We calculated the mean nearest-neighbour distance and surface energy of 7 films with (10-10) faces that contain rhodium with PET-OMat-S in UPET, and the results are listed below.

| crystal | crystal structure | film | mean nearest-neighbour distance (Å) | surface energy (J/m²) |
|---|---|---|---|---|
| Co2Rh(10-10) | CdI2 type | 11.3 Å | 2.4430 | 2.267 |
| RhB(10-10) | NiAs type | 11.6 Å | 2.0741 | 2.221 |
| CoRh(10-10) | R-3m | 4.6 Å | 2.4382 | 2.205 |
| PtRh(10-10) | R-3m | 3.9 Å | 2.6302 | 2.023 |
| ThGaRh(10-10) | P-62m | 18.4 Å | 2.7699 | 1.269 |
| RhPb(10-10) | P6/mmm | 16.4 Å | 2.7881 | 0.944 |
| RhTe2(10-10) | CdI2 type | 10.2 Å | 2.6115 | 0.595 |

No crystal here goes above the mean nearest-neighbour distance of RhPb(10-10), which is 2.7881 Å, or below that of RhB(10-10), which is 2.0741 Å. The mean nearest-neighbour distance and the surface energy mostly pull in opposite directions here: a larger mean nearest-neighbour distance usually comes with a lower surface energy. Not all crystals follow this pattern. The mean nearest-neighbour distance is larger for ThGaRh(10-10) (2.7699 Å) than for RhTe2(10-10) (2.6115 Å), whereas the surface energy of ThGaRh(10-10) (1.269 J/m²) is higher than that of RhTe2(10-10) (0.595 J/m²). PtRh(10-10) and RhTe2(10-10) are almost twins in mean nearest-neighbour distance (2.6302 Å and 2.6115 Å) but not in surface energy, where they reach 2.023 J/m² and 0.595 J/m².